**Calculated ionisation energy, band gap and electron affinity for single layers**

This entry holds the ionisation energy, band gap and electron affinity of 12 single layers, as calculated with revTPSS in VASP 6.6.1. The crystal structures had been relaxed with PBE before these calculations.

```
crystal     ionisation energy (eV)  band gap (eV)  electron affinity (eV)
SnSe2                         6.16           0.85                   5.307
Hf3Te2SeS3                    5.09           0.30                   4.788
GaAgBr4                       6.25           1.60                   4.653
SnS2                          6.89           1.66                   5.224
Si3GeC4                       5.00           2.49                   2.514
GeSiC2                        4.96           2.41                   2.547
CdI2                          6.54           2.69                   3.847
SbAsTe2Se                     4.99           0.69                   4.301
MgCd3I8                       6.53           2.61                   3.915
MgI2                          6.60           3.94                   2.662
MgCdI4                        6.50           2.51                   3.982
Zr3Se5S                       5.81           0.66                   5.159
```

Broadly, a larger band gap comes with a smaller electron affinity in this table, although the pattern is not strict. Compare SnSe2 and Hf3Te2SeS3: band gap 0.85 eV and 0.30 eV, electron affinity 5.307 eV and 4.788 eV. Here the crystal with the larger band gap has the larger electron affinity, against the trend. SnS2 likewise does not follow the pattern when set beside SbAsTe2Se. With 1.66 eV against 0.69 eV, its band gap is larger, while its electron affinity is larger: 5.224 eV for SnS2 and 4.301 eV for SbAsTe2Se. The mean electron affinity is 5.057 eV for the 3 crystals that contain sulfur and 3.748 eV for the rest. Si3GeC4 and MgCdI4 are almost equal in band gap, at 2.49 eV and 2.51 eV, but clearly apart in electron affinity, at 2.514 eV and 3.982 eV. Of all entries, SnSe2 shows the largest electron affinity (5.307 eV) and Si3GeC4 the smallest (2.514 eV).